**Crystals of space group Pmmm that contain boron compared by maximum zone-centre phonon frequency without LO shift, lattice parameter c and lattice parameter b**

Below are 15 crystals of space group Pmmm that contain boron with their maximum zone-centre phonon frequency without LO shift, lattice parameter c and lattice parameter b, all calculated with MACE-MPA-0 using MACE.

| crystal | max. phonon at Γ, no LO shift (cm⁻¹) | c (Å) | b (Å) |
|---|---|---|---|
| VMnB4 | 905.96 | 5.14 | 2.9841 |
| VAlB4 | 862.50 | 5.17 | 3.1510 |
| NbAlB4 | 802.46 | 5.25 | 3.3374 |
| VMoB4 | 906.02 | 5.26 | 3.1433 |
| TiMoB4 | 837.07 | 5.27 | 3.2311 |
| ScCrB4 | 952.06 | 5.28 | 3.2413 |
| AgGeB4 | 519.28 | 5.28 | 4.0858 |
| TaAlB4 | 815.02 | 5.28 | 3.3108 |
| ScVB4 | 910.83 | 5.29 | 3.2777 |
| InGeB4 | 541.71 | 5.31 | 4.0883 |
| TaInB4 | 780.11 | 5.31 | 3.7776 |
| TaMoB4 | 771.49 | 5.34 | 3.2928 |
| HfMoB4 | 820.35 | 5.38 | 3.3657 |
| ScTaB4 | 804.55 | 5.39 | 3.4384 |
| ScNbB4 | 785.99 | 5.42 | 3.4324 |

At 952.06 cm⁻¹, the maximum zone-centre phonon frequency without LO shift of ScCrB4 is the highest. At 519.28 cm⁻¹, that of AgGeB4 is the lowest. As a tendency, the maximum zone-centre phonon frequency without LO shift is lower where the lattice parameter b is larger.

The tendency does not hold for ScTaB4 against TaMoB4. With a lattice parameter b of 3.4384 Å against 3.2928 Å, ScTaB4 still has a maximum zone-centre phonon frequency without LO shift of 804.55 cm⁻¹, which is higher than the 771.49 cm⁻¹ of TaMoB4. Another exception follows from ScCrB4 and VMnB4. Although ScCrB4 has a larger lattice parameter b (3.2413 Å, against 2.9841 Å for VMnB4), its maximum zone-centre phonon frequency without LO shift is higher: 952.06 cm⁻¹ against 905.96 cm⁻¹. Across ScVB4 910.83 cm⁻¹, ScNbB4 785.99 cm⁻¹, ScTaB4 804.55 cm⁻¹, where one element moves down its group, the maximum zone-centre phonon frequency without LO shift shows no steady trend. Split the table: 4 crystals contain vanadium, with a mean maximum zone-centre phonon frequency without LO shift of 896.33 cm⁻¹. The others average 766.37 cm⁻¹.